# Computed mean nearest-neighbour distance and surface energy of selected films that contain tungsten

Below are the mean nearest-neighbour distance and surface energy of 10 films that contain tungsten. All values were calculated with PET-MAD-S 1.6 in UPET.

```
crystal          crystal structure    film  mean nearest-neighbour distance (Å)  surface energy (J/m²)
TaNbWC3(110)                  I4mm   8.8 Å                               2.1163                   1.17
TiGa6W(010)                   C2/m   3.8 Å                               2.5705                   1.53
W3Si4Ge2(010)                 C2/m   9.2 Å                               2.5514                   1.96
W2MoSi5Ge(010)                  Cm   4.6 Å                               2.5309                   2.13
Zr3Ru2WSi3(010)               Amm2  17.7 Å                               2.5685                   2.56
Ta2W2Mo(010)                  Fmm2   6.8 Å                               2.7226                   3.01
TiVWN3(010)                   Amm2   4.3 Å                               2.0122                   3.20
WMo(010)                      Cmmm  13.5 Å                               2.6897                   3.24
WMoC(001)                   P2_1/c  12.1 Å                               2.0767                   3.30
WC(11-20)                  WC type   7.3 Å                               2.1187                   4.00
```

No clear connection between the mean nearest-neighbour distance and the surface energy can be seen in this table. A similar mean nearest-neighbour distance does not mean a similar surface energy here: TaNbWC3(110) and WC(11-20) have 2.1163 Å and 2.1187 Å, but 1.17 J/m² and 4.00 J/m². The mean nearest-neighbour distance ranges from 2.0122 Å for TiVWN3(010) to 2.7226 Å for Ta2W2Mo(010).